## Crystals that contain oxygen, with band gap and density

This table holds calculated band gap and density for 9 crystals that contain oxygen. The method is WC, and the program is SIESTA 5.4.2. Mean atomic mass is given for reference. It is determined by the formula, not computed.

```json
[
  {"crystal": "GeO2", "structure": "P4_12_12", "band gap (eV)": 3.04, "density (g/cm³)": 4.16, "mean atomic mass (u)": 34.9},
  {"crystal": "K2TaNbO6", "structure": "P4/mmm", "band gap (eV)": 1.44, "density (g/cm³)": 5.86, "mean atomic mass (u)": 44.8},
  {"crystal": "HfSiO4", "structure": "I4_1/amd", "band gap (eV)": 5.26, "density (g/cm³)": 6.99, "mean atomic mass (u)": 45.1},
  {"crystal": "Zn4CdGeO6", "structure": "R3", "band gap (eV)": 1.98, "density (g/cm³)": 5.97, "mean atomic mass (u)": 45.2},
  {"crystal": "SrZr2SnO6", "structure": "Pmm2", "band gap (eV)": 2.93, "density (g/cm³)": 5.65, "mean atomic mass (u)": 48.5},
  {"crystal": "NaAgO", "structure": "half-Heusler", "band gap (eV)": 0.00, "density (g/cm³)": 5.54, "mean atomic mass (u)": 49.0},
  {"crystal": "ZrHf2TiO8", "structure": "P-42m", "band gap (eV)": 3.36, "density (g/cm³)": 8.10, "mean atomic mass (u)": 52.0},
  {"crystal": "LuInO3", "structure": "C2/m", "band gap (eV)": 2.27, "density (g/cm³)": 8.18, "mean atomic mass (u)": 67.6},
  {"crystal": "Hf3N2O3", "structure": "Cmc2_1", "band gap (eV)": 3.23, "density (g/cm³)": 9.16, "mean atomic mass (u)": 76.4}
]
```

The density ranges from 4.16 g/cm³ for GeO2 up to 9.16 g/cm³ for Hf3N2O3. Crystals with a higher mean atomic mass mostly have a higher density too.

HfSiO4 and NaAgO are one counterexample. The mean atomic mass of NaAgO (49.0 u) is higher than that of HfSiO4 (45.1 u), but the density of NaAgO (5.54 g/cm³) is lower than that of HfSiO4 (6.99 g/cm³). Why is NaAgO less dense than HfSiO4 when its atoms are heavier? Density is mean atomic mass divided by volume per atom, and the volume per atom of NaAgO is 14.7 Å³, against 10.7 Å³ for HfSiO4. That larger volume decides it. Mean density: 8.08 g/cm³ for the 3 crystals that contain hafnium, 5.89 g/cm³ for all others.